Effective electron mass, mean nearest-neighbour distance and minimum direct gap of crystals of space group I-42m

We ran PBEsol calculations in VASP 6.6.1 for 14 crystals of space group I-42m, and the table gives their effective electron mass, mean nearest-neighbour distance and minimum direct gap.

```
crystal	electron mass (mₑ)	mean nearest-neighbour distance (Å)	minimum direct gap (eV)
Rb2KNbO8	2.3	1.85	2.994
K3TaO8	1.5	1.84	3.322
YScAl2O6	1.0	1.94	3.000
SrCaZr2O6	0.9	2.17	3.772
MgHfAl2O6	0.7	1.91	2.994
NaHf2SbO6	0.5	2.14	1.833
KHf2BiO6	0.4	2.17	2.444
SrSn2PbO6	0.4	2.17	2.002
LuY2ScO6	0.4	2.19	1.671
ScAl2BiO6	0.3	1.97	2.644
LiMg2GaS4	0.3	2.34	3.164
KMg2GaS4	0.3	2.41	2.613
K2GaInSe4	0.2	2.70	1.960
Zn2AlCuS4	0.2	2.28	1.710
```

The largest mean nearest-neighbour distance in the table belongs to K2GaInSe4, at 2.70 Å. At the other end is K3TaO8, with 1.84 Å. The mean nearest-neighbour distance and the effective electron mass tend to move in opposite directions: a larger mean nearest-neighbour distance usually comes with a smaller effective electron mass. An exception appears with SrCaZr2O6 (mean nearest-neighbour distance 2.17 Å, effective electron mass 0.9 mₑ) and ScAl2BiO6 (mean nearest-neighbour distance 1.97 Å, effective electron mass 0.3 mₑ): the crystal with the larger mean nearest-neighbour distance, SrCaZr2O6, has the larger effective electron mass. KMg2GaS4 and Zn2AlCuS4 also go against the tendency. The mean nearest-neighbour distance of KMg2GaS4 is larger, at 2.41 Å compared with 2.28 Å for Zn2AlCuS4, but its effective electron mass is larger, with 0.3 mₑ against 0.2 mₑ.